## Table of band gap and ionisation energy for films that contain oxygen

For 13 films that contain oxygen, I calculated the band gap and ionisation energy with RPBE as implemented in VASP. The results are collected in the following table. I took the geometries from a prior relaxation with PBE.

| crystal | crystal structure | film | band gap (eV) | ionisation energy (eV) |
|---|---|---|---|---|
| YIn3O6(0001) | – | 10 Å, Y at the surface | 1.802 | 3.5 |
| CuBiSeO(100) | P4/nmm | 4.0 Å | 0.465 | 3.8 |
| InCu3O2(0001) | R-3m | 13.1 Å | 0.454 | 4.2 |
| AlInCu2O4(010) | C2/m | 7.7 Å | 0.282 | 4.5 |
| HfSiO4(110) | F-43m | 11.7 Å | 0.711 | 5.4 |
| HfO2(100) | P4_2/nmc | 7.2 Å | 3.745 | 5.7 |
| ZnO(110) | zinc blende | 9.8 Å | 1.203 | 5.8 |
| In2O3(0001) | – | 10 Å, In at the surface | 1.425 | 6.2 |
| ZrHfO4(010) | Pc | 5.3 Å | 4.003 | 7.0 |
| PbAs2O6(11-20) | P-31m | 7.5 Å | 2.934 | 7.2 |
| TiO2(010) | Pnma | 9.4 Å | 2.952 | 7.2 |
| SiO2(110) | rutile | 9.0 Å | 3.435 | 7.6 |
| TiSiO4(110) | I4_1md | 4.4 Å | 3.335 | 7.9 |

The band gap ranges from 0.282 eV for AlInCu2O4(010) to 4.003 eV for ZrHfO4(010). In general, the band gap is larger where the ionisation energy is higher, though not in every case.

The tendency does not hold for PbAs2O6(11-20) and HfO2(100). The ionisation energy of PbAs2O6(11-20) is higher (7.2 eV, against 5.7 eV for HfO2(100)). Its band gap is smaller (2.934 eV, against 3.745 eV). Averaged over the 3 crystals that contain copper, the band gap is 0.400 eV. For the remaining crystals, the mean is 2.554 eV. The ionisation energy of HfO2(100) (5.7 eV) is close to that of ZnO(110) (5.8 eV), whereas the band gap is 3.745 eV for HfO2(100) and 1.203 eV for ZnO(110).